For 13 crystals of two elements we collect here the Young's modulus, formation energy, longitudinal speed of sound and volume per atom, obtained from calculations with MACE-MPA-0 in MACE.

```
crystal  structure  Young's modulus (GPa)  formation energy (eV/atom)  longitudinal speed of sound (km/s)  volume per atom (Å³)
InTe          Pnnm                  25.57                      -0.289                                 2.3                 33.90
Si3Ge5       P-43m                 109.34                       0.017                                 5.6                 22.05
Sn3N4       P6_3/m                 100.18                       0.241                                 5.6                 17.07
NbGe2         Fddd                 276.58                      -0.384                                 6.4                 16.40
ScZn5       P6/mmm                 129.38                      -0.211                                 4.8                 15.96
PdPt        P4/mmm                 162.15                      -0.032                                 4.2                 15.44
Cu3Sn         Pmmn                  96.01                       0.005                                 4.2                 14.43
V3Mo          Cmcm                 113.70                      -0.072                                 6.0                 13.96
Ge3N4        I-43d                 231.67                      -0.031                                 7.4                 11.78
Ni7Pd        Fm-3m                 240.27                       0.035                                 6.0                 11.56
CoCu2    CdI2 type                 173.10                       0.104                                 5.2                 11.56
CoNi3         Cmmm                 272.69                       0.010                                 6.3                 10.95
SrB6         Pm-3m                 229.21                      -0.466                                 9.0                 10.43
```

The Young's modulus and the longitudinal speed of sound broadly go together: where the Young's modulus is higher, the longitudinal speed of sound is usually higher as well. A counterexample is provided by PdPt and Sn3N4. With a Young's modulus of 162.15 GPa, PdPt lies above Sn3N4 at 100.18 GPa, but its longitudinal speed of sound, at 4.2 km/s, is lower than the 5.6 km/s found for Sn3N4. Another case is CoCu2 compared with V3Mo. Although CoCu2 has a higher Young's modulus (173.10 GPa versus 113.70 GPa), its longitudinal speed of sound (5.2 km/s) is lower than that of V3Mo (6.0 km/s). In this set, no crystal exceeds SrB6 in longitudinal speed of sound (9.0 km/s), and none falls below InTe (2.3 km/s).